This table collects our PBEsol results for the mean nearest-neighbour distance and density of states near the Fermi level of 7 films with (0001) faces. We run all calculations in GPAW 26.7.0.

| crystal | crystal structure | film | mean nearest-neighbour distance (Å) | DOS within 0.2 eV of the Fermi level (states/eV per atom) |
|---|---|---|---|---|
| PdRh(0001) | – | 9 Å, Pd at the surface | 2.66 | 1.61 |
| Ru(0001) | hcp | 4.3 Å | 2.51 | 1.34 |
| CoNi2(0001) | CdI2 type | 12.0 Å | 2.43 | 1.26 |
| IrRu(0001) | – | 8 Å, Ir at the surface | 2.61 | 0.90 |
| TaSi2(0001) | P6_222 | 8.7 Å | 2.58 | 0.74 |
| GePb(0001) | – | 12 Å, Ge at the surface | 3.04 | 0.47 |
| Cu(0001) | P6_3/mmc | 18.7 Å | 2.52 | 0.33 |

Of all entries, GePb(0001) shows the largest mean nearest-neighbour distance (3.04 Å) and CoNi2(0001) the smallest mean nearest-neighbour distance (2.43 Å). Sorting by density of states near the Fermi level leaves the mean nearest-neighbour distance without a clear pattern.